Comparing maximum gap near the Fermi level and maximum atomic spin moment in tungsten-doped crystals

Here we have 6 tungsten-doped crystals, and for each one the table lists the maximum gap near the Fermi level and maximum atomic spin moment, all calculated with PBE in VASP.

```
crystal    crystal structure                     defect  max. gap near the Fermi level (eV)  max. spin moment of an atom (μB)
LiIO3                   P6_3  W-doped, cell of 30 atoms                               3.279                             0.124
TaNbB2O8               I-4m2  W-doped, cell of 48 atoms                               2.298                             0.639
Rb2TiCl6               Fm-3m  W-doped, cell of 36 atoms                               1.974                             1.400
TiTa2NiO8               Imm2  W-doped, cell of 36 atoms                               0.329                             1.436
AlInO3                   R32  W-doped, cell of 40 atoms                               2.252                             2.028
Mn5O8                   C2/m  W-doped, cell of 26 atoms                               0.214                             4.217
```

Of all the crystals here, W-doped LiIO3 gives the largest maximum gap near the Fermi level, 3.279 eV, and W-doped Mn5O8 the smallest maximum gap near the Fermi level, 0.214 eV. There's a trend here: go to a larger maximum atomic spin moment and the maximum gap near the Fermi level tends to be smaller. Take W-doped AlInO3 and W-doped Rb2TiCl6, though. The maximum atomic spin moment of W-doped AlInO3 is larger, 2.028 μB to 1.400 μB, but its maximum gap near the Fermi level, at 2.252 eV, is larger than the 1.974 eV of W-doped Rb2TiCl6.